**Outward shift of the neighbours and gap between filled and empty levels across tellurium vacancies in crystals that contain tellurium**

For 10 tellurium vacancies in crystals that contain tellurium, outward shift of the neighbours and gap between filled and empty levels were calculated with PBEsol using VASP 6.6.1. The results are tabulated below.

| crystal | crystal structure | defect | mean outward shift of neighbours (Å) | gap between filled and empty levels (eV) |
|---|---|---|---|---|
| SnPbTe2 | Cmmm | Te vacancy (next to 2 Pb and 4 Sn), −1% biaxial strain in the (110) plane, cell of 31 atoms | −0.12 | 0.000 |
| PtTe2 | Pa-3 | Te vacancy, cell of 23 atoms | 0.12 | 0.000 |
| HfTe2 | – | Te vacancy, sheet, cell of 35 atoms | 0.40 | 0.000 |
| CdHgTeS | P3m1 | Te vacancy, cell of 35 atoms | −0.50 | 0.017 |
| Hg2TeSe | R3m | Te vacancy, cell of 27 atoms | −0.44 | 0.098 |
| Pb3TeSe2 | Immm | Te vacancy, cell of 29 atoms | −0.11 | 0.194 |
| BiSb3Te6 | – | Te vacancy (site 1 of 6), sheet, cell of 19 atoms | −0.09 | 0.426 |
| LiSbTe2 | P-3m1 | Te vacancy, cell of 35 atoms | −0.04 | 0.540 |
| MgZn5Te6 | Cm | Te vacancy (site 4 of 6), cell of 23 atoms | −0.08 | 1.322 |
| ZnTe | wurtzite | Te vacancy, cell of 35 atoms | −0.13 | 1.438 |

There is no evident relation between the outward shift of the neighbours and the gap between filled and empty levels among the crystals listed.